Below are density and formation energy for 11 crystals that contain selenium, as obtained from calculations with PBE+D3(BJ) in the unnamed plane-wave code. Mean atomic masses are derived from the formulas, not from the calculations.

| crystal | structure | mean atomic mass (u) | density (g/cm³) | formation energy (eV/atom) |
|---|---|---|---|---|
| Ti4Te3Se5 | Pm | 81 | 5.8 | −0.8318 |
| PtSeS | P1 | 102 | 9.1 | −0.4186 |
| P2SeS2 | Cm | 41 | 3.5 | −0.0898 |
| RuSe2 | Pa-3 | 86 | 8.2 | −0.4841 |
| Zr3TeSe4S | P3m1 | 83 | 5.6 | −1.3215 |
| TiSn2SeS5 | P3m1 | 58 | 4.5 | −0.7638 |
| Ga2TeSe | R3m | 87 | 5.3 | −0.4105 |
| Hf5Se3S7 | P3m1 | 90 | 6.7 | −1.5808 |
| ZrSnSe2S2 | Pm | 72 | 5.0 | −0.9219 |
| Zr3HfSe7S | P3m1 | 86 | 6.0 | −1.3818 |
| Mo4TeSe4S3 | P3m1 | 77 | 6.6 | −0.7304 |

In this table, density and formation energy appear unrelated. The highest formation energy in the table belongs to P2SeS2 (−0.0898 eV/atom), the lowest to Hf5Se3S7 (−1.5808 eV/atom). With almost equal density values, 6.7 g/cm³ for Hf5Se3S7 and 6.6 g/cm³ for Mo4TeSe4S3, the two differ clearly in formation energy: −1.5808 eV/atom against −0.7304 eV/atom.

Some of these crystals exist only on paper, and calculations of this kind cannot show whether all of them can be made.